Below are 15 films that contain platinum with their work function and density of states near the Fermi level, as calculated in VASP with LDA. We relaxed the structures with r2SCAN first and then ran the calculations on them.

\begin{tabular}{lrrrr}
\hline
crystal & crystal structure & film & work function (eV) & DOS within 0.2 eV of the Fermi level (states/eV per atom) \\
\hline
BaPtSi3(100) & I4mm & 11.0 Å & 3.76 & 0.428 \\
LiSc2Pt(110) & Heusler & 9.2 Å & 3.89 & 1.031 \\
ThPt2Si2(100) & P4/nmm & 8.5 Å & 4.29 & 0.609 \\
AgPtBi2(10-10) & P-3m1 & 11.5 Å & 4.34 & 0.429 \\
BaPt4Si4(100) & I4/m & 16.9 Å & 4.48 & 0.344 \\
Al2Pt(311) & antifluorite & 14.2 Å & 4.58 & 0.436 \\
PaPt3(0001) & P6\_3/mmc & 10.1 Å & 4.68 & 0.713 \\
Ti2NiPtSi2(100) & Pmn2\_1 & 7.4 Å & 4.77 & 0.837 \\
Al3NiPt(11-20) & P3m1 & 8.2 Å & 4.92 & 0.339 \\
CoPtSiGe(010) & Pmc2\_1 & 12.1 Å & 4.97 & 0.368 \\
Cu2Pt(100) & I4/mmm & 6.9 Å & 4.97 & 0.506 \\
MnPt(110) & P4/mmm & 10.1 Å & 5.06 & 0.704 \\
Cu3Pt(111) & Cu3Au type & 10.6 Å & 5.39 & 0.403 \\
PdPt2(110) & I4/mmm & 7.8 Å & 5.82 & 1.852 \\
Pd2Pt7(0001) & P-31m & 13.5 Å & 6.09 & 2.141 \\
\hline
\end{tabular}

In this table the density of states near the Fermi level and the work function do not seem to be related in any clear way. Of all crystals in the table, Pd2Pt7(0001) has the highest density of states near the Fermi level (2.141 states/eV per atom) and Al3NiPt(11-20) the lowest density of states near the Fermi level (0.339 states/eV per atom).